## Worked example on crystals of four elements: net spin moment per atom and density

Using CP2K with PBE, the net spin moment per atom and density were calculated for each of 6 crystals of four elements, and the table records the results.

| crystal | net moment per atom (μB) | density (g/cm³) |
|---|---|---|
| NiPt2RuSi4 (Pm) | 0.00 | 9.6 |
| TaFePb2O6 (Pmm2) | 0.46 | 9.3 |
| CoRuSiGe (P4mm) | 0.21 | 8.2 |
| Ca2MnPbO6 (I4/m) | 0.30 | 5.7 |
| ZrRuPb2O6 (Pmm2) | 0.20 | 8.4 |
| ScTiAl2O6 (P-3m1) | 0.10 | 3.9 |

Knowing the density of a crystal in this set did not tell us much about its net spin moment per atom. Of all entries, NiPt2RuSi4 had the highest density (9.6 g/cm³) and ScTiAl2O6 the lowest density (3.9 g/cm³). The volumes from PBE tend to be slightly larger than measured ones, which makes the densities slightly too low.